# Table of minimum optical phonon frequency, lattice parameter a and maximum zone-centre phonon frequency without LO shift: crystals with the cubic Laves structure

I used UPET with PET-OMAD-S to calculate the minimum optical phonon frequency, lattice parameter a and maximum zone-centre phonon frequency without LO shift of the 13 crystals with the cubic Laves structure in this table. Unlike the other columns, the mean atomic mass follows directly from the formula.

```
crystal  min. optical phonon at Γ (cm⁻¹)  mean atomic mass (u)  a (Å)  max. phonon at Γ, no LO shift (cm⁻¹)
LaMg2                                 42                 62.51  8.687                                281.48
Au2Pb                                −34                200.38  7.947                                176.52
LaPt2                                 48                176.36  7.777                                196.52
SrPd2                                 82                100.15  7.776                                219.34
LuAl2                                102                 76.31  7.672                                418.14
LaIr2                                 52                174.45  7.659                                182.91
HfW2                                 126                182.06  7.547                                272.00
MgW2                                 109                130.66  7.515                                250.68
InPt2                                −89                168.33  7.504                                252.97
LuNi2                                107                 97.45  6.982                                289.89
Cu2Au                                 49                108.02  6.801                                350.41
HfCo2                                108                 98.79  6.770                                323.40
Cu2Pt                                 59                107.39  6.677                                393.65
```

LuAl2 has the highest maximum zone-centre phonon frequency without LO shift in the table, 418.14 cm⁻¹, and Au2Pb has the lowest maximum zone-centre phonon frequency without LO shift, 176.52 cm⁻¹. On the whole, the mean atomic mass is lower where the maximum zone-centre phonon frequency without LO shift is higher. An exception is Cu2Pt: its maximum zone-centre phonon frequency without LO shift is higher than that of LaMg2 (393.65 cm⁻¹ against 281.48 cm⁻¹), yet its mean atomic mass is higher (107.39 u against 62.51 u). The 3 crystals that contain lanthanum have a mean maximum zone-centre phonon frequency without LO shift of 220.30 cm⁻¹, the others one of 294.70 cm⁻¹. For the phonons I wrote imaginary frequencies as negative values. If a structure has even one of these, it is not stable in the form given.